The table covers 10 crystals with the Heusler structure. Their density, lattice parameter a and maximum zone-centre phonon frequency without LO shift were obtained from calculations with AM05 in SIESTA 5.4.2.

<table>
<tr><th>crystal</th><th>density (g/cm³)</th><th>a (Å)</th><th>max. phonon at Γ, no LO shift (cm⁻¹)</th></tr>
<tr><td>LiGa2Pd</td><td>7.395</td><td>6.1009</td><td>392</td></tr>
<tr><td>Al2CoNi</td><td>6.160</td><td>5.6982</td><td>367</td></tr>
<tr><td>Al2NiRh</td><td>7.090</td><td>5.8671</td><td>347</td></tr>
<tr><td>AlRu2Mo</td><td>9.695</td><td>6.0614</td><td>328</td></tr>
<tr><td>AlRu2W</td><td>12.234</td><td>6.0751</td><td>324</td></tr>
<tr><td>Al2NiAg</td><td>6.652</td><td>6.0385</td><td>292</td></tr>
<tr><td>YCdAu2</td><td>12.388</td><td>6.8338</td><td>170</td></tr>
<tr><td>YInAu2</td><td>12.205</td><td>6.8772</td><td>157</td></tr>
<tr><td>YTlAu2</td><td>13.615</td><td>6.9470</td><td>142</td></tr>
<tr><td>CsK2P</td><td>2.995</td><td>8.1273</td><td>124</td></tr>
</table>

Maximum zone-centre phonon frequency without LO shift and lattice parameter a mostly move in opposite directions in this set. The trend does not hold for LiGa2Pd compared with Al2NiAg. With a maximum zone-centre phonon frequency without LO shift of 392 cm⁻¹ against 292 cm⁻¹, LiGa2Pd still has the larger lattice parameter a, 6.1009 Å against 6.0385 Å. Of the entries, 3 contain yttrium. Their mean maximum zone-centre phonon frequency without LO shift is 156 cm⁻¹, compared with 311 cm⁻¹ for the remainder. LiGa2Pd marks the upper end of the maximum zone-centre phonon frequency without LO shift range with 392 cm⁻¹, and CsK2P the lower end with 124 cm⁻¹.